**Films with (100) faces that contain phosphorus: minimum direct gap, electron affinity and surface energy**

For 19 films with (100) faces that contain phosphorus, we calculated the minimum direct gap, electron affinity and surface energy with PBEsol as implemented in Quantum ESPRESSO 7.5.

```
crystal          crystal structure    film  minimum direct gap (eV)  electron affinity (eV)  surface energy (J/m²)
Ga5As3P2(100)                 Imm2   3.9 Å                      1.6                   3.729                  0.615
Al2AsP(100)                 Pmn2_1   3.9 Å                      2.0                   3.835                  0.732
Ga2In3P5(100)                I-4m2   8.0 Å                      1.3                   4.083                  0.722
Al5Sb2P3(100)                I-4m2   8.1 Å                      0.9                   4.373                  0.746
In5As4P(100)                 I-4m2   8.6 Å                      0.9                   4.071                  0.563
Al2GaP3(100)                 I-4m2   3.9 Å                      2.2                   3.796                  0.784
Al2GaAs2P(100)                Imm2   4.0 Å                      1.9                   3.742                  0.671
LiZnPS4(100)                   I-4  11.4 Å                      2.7                   3.708                  0.313
AlGa4As4P(100)                Imm2   6.0 Å                      0.5                   4.957                  0.799
Al2InAsP2(100)                Imm2   4.0 Å                      2.0                   3.760                  0.670
Al4InAs2P3(100)               Imm2   8.0 Å                      1.4                   4.317                  0.827
Ga3As2P(100)                Pmn2_1   7.9 Å                      1.2                   4.100                  0.726
AlPO4(100)                     I-4   7.6 Å                      3.7                   4.671                  1.123
AlGa2P3(100)                    C2   5.8 Å                      0.4                   5.087                  1.018
Ga3AsP2(100)                Cmc2_1  17.5 Å                      1.4                   3.939                  0.769
Ga5P4N(100)                   Imm2   3.7 Å                      2.2                   3.779                  0.652
AlGa2P2N(100)                 Imm2   3.6 Å                      1.1                   4.134                  0.779
GaIn4As4P(100)               I-4m2   8.4 Å                      0.9                   4.059                  0.580
Ga2AsP(100)                  P-4m2  17.7 Å                      1.1                   4.221                  0.776
```

The largest electron affinity in the table belongs to AlGa2P3(100), at 5.087 eV, and the smallest electron affinity to LiZnPS4(100), at 3.708 eV. The electron affinity mostly increases with the surface energy, so a higher surface energy usually means a larger electron affinity. Al2GaP3(100) and Ga3As2P(100) run against this tendency. Al2GaP3(100) has the higher surface energy of the two (0.784 J/m² against 0.726 J/m²), yet its electron affinity is smaller (3.796 eV against 4.100 eV). Despite a similar surface energy, 0.784 J/m² for Al2GaP3(100) and 0.799 J/m² for AlGa4As4P(100), the two crystals differ clearly in electron affinity: 3.796 eV against 4.957 eV.